For 8 crystals of two elements, mean nearest-neighbour distance, formation energy and density were calculated with LDA using SIESTA. The results are listed below.

```
crystal            mean nearest-neighbour distance (Å)  formation energy (eV/atom)  density (g/cm³)
GaS (R-3m)                                       2.330                     −0.7524             4.05
CaSi2 (I4_1/amd)                                 2.530                     −0.4899             2.74
CuI (P-3m1)                                      2.586                     −0.3702             6.37
GeSe (rock salt)                                 2.796                     −0.2742             5.76
In4Au (Ccce)                                     2.820                     −0.1077             9.24
Mg2Pb (CdI2 type)                                3.142                     −0.0426             5.81
IrAs (NiAs type)                                 2.536                      0.0211            13.70
AuGe2 (fluorite)                                 2.679                      0.1410             9.59
```

The table shows a tendency for density to be higher where formation energy is higher. CaSi2 and GaS do not fit this pattern. Formation energy is higher for CaSi2 (−0.4899 eV/atom against −0.7524 eV/atom), while its density is lower (2.74 g/cm³ against 4.05 g/cm³). At the top of the formation energy range is AuGe2 with 0.1410 eV/atom. At the bottom is GaS with −0.7524 eV/atom. LDA typically underestimates volumes slightly, so the resulting densities are slightly high.